This entry holds the Poisson's ratio, Debye temperature and volume per atom of 9 crystals of space group Pmn2_1, as calculated with PET-MAD-S 1.6 in UPET 0.3.1.

```
crystal  Poisson's ratio  elastic Debye temperature (K)  volume per atom (Å³)
Nb4CN3              0.22                            710                10.863
TaNbO4              0.33                            481                11.774
Li3BiO4             0.30                            359                11.905
AgBiF4              0.36                            213                14.227
GaBSbN              0.22                            477                14.756
TiPtGe2             0.31                            306                16.716
IrSbS               0.24                            348                19.500
GaAlAs2             0.25                            348                22.892
HgCdSe2             0.36                            161                29.326
```

There is a tendency for the Debye temperature to go down as the Poisson's ratio goes up, with some exceptions. The tendency does not hold for TaNbO4 and IrSbS. Although TaNbO4 has the higher Poisson's ratio, 0.33 compared with 0.24, its Debye temperature of 481 K is higher than the 348 K of IrSbS.